For 8 point defects in crystals that contain hafnium, I calculated the gap between filled and empty levels and maximum atomic spin moment with PBEsol in CP2K 2026.2, and the results are in the table below. For the geometries, I used structures relaxed with PBE.

```
crystal    crystal structure                                                               defect  gap between filled and empty levels (eV)  max. spin moment of an atom (μB)
HfSiO4                 F-43m                                           Ga-doped, cell of 24 atoms                                      0.00                               0.1
ZrHf2TiO8               Cmm2                                    Li interstitial, cell of 25 atoms                                      0.00                               0.5
HfGeO4                I4_1/a                                           Nb-doped, cell of 24 atoms                                      0.60                               1.0
HfO2                P4_2/nmc  Y-doped, +0.75% biaxial strain in the (001) plane, cell of 24 atoms                                      0.00                               0.1
Zr3HfO8                I-42m                                    Cu interstitial, cell of 25 atoms                                      0.11                               0.3
ZrHfO4                 P-4m2                                         Hf vacancy, cell of 23 atoms                                      0.16                               0.8
Li8HfO6                  R-3                                                              16.7% N                                      0.37                               0.9
HfSnO4              I4_1/amd                                            V-doped, cell of 24 atoms                                      0.21                               1.1
```

There is a tendency for a larger gap between filled and empty levels to come with a larger maximum atomic spin moment. Nb-doped HfGeO4 doesn't follow this. Its gap between filled and empty levels is larger than that of V-doped HfSnO4 (0.60 eV against 0.21 eV), yet its maximum atomic spin moment, 1.0 μB, is smaller than the 1.1 μB of V-doped HfSnO4.